Computed Fermi velocity, density and volume per atom for crystals of space group P4/mmm

What the table holds is the Fermi velocity, density and volume per atom of 10 crystals of space group P4/mmm, and every value comes from an LDA calculation run in GPAW 26.7.0.

```
crystal  mean Fermi velocity (×10⁵ m/s)  density (g/cm³)  volume per atom (Å³)
NaBi                               10.6             7.24                  26.6
LiPb                               13.6             8.57                  20.8
LiMg                                9.1             1.37                  19.0
HfTaGe2                             5.0            11.68                  17.9
NbAlIr2                             6.8            14.77                  14.2
NbAlRu2                             4.5             9.52                  14.0
NbAlRh2                             5.7             9.67                  14.0
VPt                                 4.8            15.17                  13.5
AlCuRh2                             2.8             9.79                  12.6
NbAlCo2                             4.0             8.14                  12.1
```

Broadly, crystals with a higher Fermi velocity also have a larger volume per atom, though not every pair follows this. One exception is LiPb against NaBi: LiPb has the higher Fermi velocity (13.6 ×10⁵ m/s against 10.6 ×10⁵ m/s), yet its volume per atom is smaller, 20.8 Å³ against 26.6 Å³. Look at this series, where one element moves down its group and nothing else changes: NbAlCo2 4.0 ×10⁵ m/s, NbAlRh2 5.7 ×10⁵ m/s, NbAlIr2 6.8 ×10⁵ m/s. The Fermi velocity goes up every time.